Density of states near the Fermi level and Fermi velocity for a set of crystals that contain silver

The table below lists the density of states near the Fermi level and Fermi velocity of 11 crystals that contain silver, calculated with PBE in Quantum ESPRESSO. Unlike the other columns, the mean atomic mass is taken from the formula rather than from the calculations.

\begin{tabular}{lrrrr}
\hline
crystal & structure & mean atomic mass (u) & DOS within 0.2 eV of the Fermi level (states/eV per atom) & mean Fermi velocity (×10⁵ m/s) \\
\hline
AlNiAg & I4mm & 64.52 & 0.40 & 7.1 \\
AgMo & P4/nmm & 101.91 & 0.86 & 3.9 \\
AgSnSe2 & R-3m & 96.13 & 0.25 & 8.7 \\
AlAgTe2 & R-3m & 97.51 & 0.37 & 5.2 \\
TaAg3 & Cu3Au type & 126.14 & 1.87 & 2.1 \\
InCuAgPd & P3m1 & 98.16 & 0.34 & 8.3 \\
ZrAg & P4/nmm & 99.55 & 0.58 & 4.8 \\
InAg & CsCl type & 111.34 & 0.39 & 12.1 \\
NiAgSn2 & P-3m1 & 101.00 & 0.45 & 7.5 \\
Li2Ag & R3m & 40.58 & 0.36 & 8.8 \\
InAgAuPd & P3m1 & 131.52 & 0.35 & 8.7 \\
\hline
\end{tabular}

A higher density of states near the Fermi level mostly goes together with a lower Fermi velocity in this table. An exception is found for InAg and InCuAgPd: InAg has the higher density of states near the Fermi level of the two (0.39 states/eV per atom against 0.34 states/eV per atom), yet its Fermi velocity is higher (12.1 ×10⁵ m/s against 8.3 ×10⁵ m/s). In terms of density of states near the Fermi level, TaAg3 comes out on top with 1.87 states/eV per atom, and AgSnSe2 at the bottom with 0.25 states/eV per atom.